Calculations with PBEsol in VASP give the Grüneisen parameter, longitudinal speed of sound, entropy at 298 K and shear modulus of 17 crystals of three elements, collected in the table.

```
crystal             Grüneisen parameter at 300 K  longitudinal speed of sound (km/s)  entropy at 298 K (J/(K·mol of atoms))  shear modulus (GPa)
HfTa3C4 (P4/mmm)                            1.87                                 6.6                                  20.43                219.3
Hf3TiN4 (P4/mmm)                            1.83                                 6.5                                  20.82                174.9
YTi3N4 (Pm-3m)                              2.35                                 9.2                                  18.39                170.4
TiBeSi (P6_3/mmc)                           1.23                                 8.7                                  17.21                109.4
Nb2SiAs (P6_3/mmc)                          1.47                                 6.3                                  27.38                 84.7
Nb6SnSb (Pm-3)                              1.74                                 5.5                                  33.18                 68.3
TiSO (P2_13)                                1.14                                 7.6                                  19.05                 61.4
ScGaCu2 (Heusler)                           2.07                                 5.0                                  35.34                 43.3
Ga3AlAs4 (P-4m2)                            0.71                                 5.1                                  31.71                 42.2
SrCaF4 (P4/mmm)                             1.79                                 5.8                                  25.43                 37.0
La3PbS4 (Pm-3m)                             1.78                                 4.5                                  36.97                 36.6
MgZn3S4 (P-43m)                             0.69                                 5.5                                  28.63                 27.8
LaSnPb2 (P4/mmm)                            2.03                                 3.1                                  52.04                 26.3
KLaS2 (R-3m)                                1.35                                 4.5                                  35.10                 23.9
KZnSb (P6_3/mmc)                            1.20                                 3.6                                  43.77                 19.7
Ba3SrTe4 (Pm-3m)                            1.47                                 3.3                                  49.33                 18.5
NaNO3 (R-3c)                                1.39                                 4.6                                  22.54                 13.8
```

In most cases, the entropy at 298 K is lower where the longitudinal speed of sound is higher. Compared with NaNO3, Nb6SnSb has a higher longitudinal speed of sound, 5.5 km/s against 4.6 km/s, and nevertheless a higher entropy at 298 K, 33.18 J/(K·mol of atoms) against 22.54 J/(K·mol of atoms). The highest longitudinal speed of sound belongs to YTi3N4 (9.2 km/s), the lowest to LaSnPb2 (3.1 km/s).